Table of density, lattice parameter c, elastic constant C11 and mean nearest-neighbour distance for crystals of space group I4_1md

For 6 crystals of space group I4_1md, the density, lattice parameter c, elastic constant C11 and mean nearest-neighbour distance were calculated with PBEsol using SIESTA 5.4.2, and the results are collected in the table below.

| crystal | density (g/cm³) | c (Å) | C11 (GPa) | mean nearest-neighbour distance (Å) |
|---|---|---|---|---|
| WAs | 13.2 | 11.49 | 335.40 | 2.558 |
| MoAs | 8.8 | 11.53 | 319.82 | 2.551 |
| NbP | 6.6 | 11.31 | 347.15 | 2.522 |
| TaP | 11.4 | 11.30 | 371.69 | 2.511 |
| NbS | 6.8 | 11.18 | 337.51 | 2.495 |
| TaS | 11.8 | 11.07 | 355.68 | 2.483 |

Crystals with a larger lattice parameter c generally have a lower elastic constant C11, although the trend is not without exceptions. NbP and NbS go against this tendency. NbP has the larger lattice parameter c (11.31 Å against 11.18 Å), yet its elastic constant C11 is higher (347.15 GPa against 337.51 GPa).